Using PBEsol as implemented in ABINIT, we computed the band gaps of 10 crystals of space group R32, and the table shows them side by side. No calculation is behind the mean atomic mass. The formula of each crystal determines it.

```
crystal    mean atomic mass (u)  band gap (eV)
BaHfAl2O6                  46.6          3.200
KBe2BO3F2                  17.1          6.198
LaScAl2O6                  33.4          3.789
Na2NbNO6                   24.9          1.901
Na2NbPO6                   26.6          1.973
BaZrAl2O6                  37.9          3.083
LuYO3                      62.4          4.230
BaTiAl2O6                  33.5          1.611
Na2NbAsO6                  31.0          1.611
BaAl2SnO6                  40.6          0.321
```

No clear link between mean atomic mass and band gap emerges from these rows. At the top stands KBe2BO3F2, whose band gap of 6.198 eV is the largest in the table. At the other end lies BaAl2SnO6, at 0.321 eV. No simple trend in band gap appears down the group: Na2NbNO6 1.901 eV, Na2NbPO6 1.973 eV, Na2NbAsO6 1.611 eV.